Below are Poisson's ratio, longitudinal speed of sound, mean nearest-neighbour distance and Debye temperature for 12 crystals of the NiAs type. The values were computed with PET-OMAD-S, using UPET.

\begin{tabular}{lrrrr}
\hline
crystal & Poisson's ratio & longitudinal speed of sound (km/s) & mean nearest-neighbour distance (Å) & elastic Debye temperature (K) \\
\hline
VN & 0.21 & 9.91 & 2.046 & 972.46 \\
WN & 0.26 & 6.38 & 2.171 & 561.09 \\
ZrSi & 0.33 & 5.77 & 2.727 & 356.82 \\
HfN & 0.24 & 5.66 & 2.248 & 483.91 \\
SiSn & 0.34 & 4.22 & 2.814 & 245.79 \\
BaO & 0.33 & 4.15 & 2.724 & 258.69 \\
ScTe & 0.32 & 4.10 & 2.908 & 242.30 \\
PtSn & 0.34 & 3.87 & 2.730 & 232.27 \\
RhBi & 0.35 & 3.82 & 2.757 & 225.74 \\
CdSe & 0.42 & 3.49 & 2.830 & 158.03 \\
IrPb & 0.37 & 3.46 & 2.769 & 193.54 \\
PtBi & 0.37 & 3.20 & 2.807 & 172.05 \\
\hline
\end{tabular}

ScTe has the largest mean nearest-neighbour distance in the table (2.908 Å), VN the smallest (2.046 Å). In most cases, the higher the Debye temperature, the smaller the mean nearest-neighbour distance. Against the tendency: Debye temperature 245.79 K for SiSn and 225.74 K for RhBi, mean nearest-neighbour distance 2.814 Å and 2.757 Å. The mean nearest-neighbour distance of SiSn is thus larger despite its higher Debye temperature. ScTe and IrPb form another exception: ScTe has the higher Debye temperature (242.30 K against 193.54 K), yet its mean nearest-neighbour distance is larger (2.908 Å against 2.769 Å).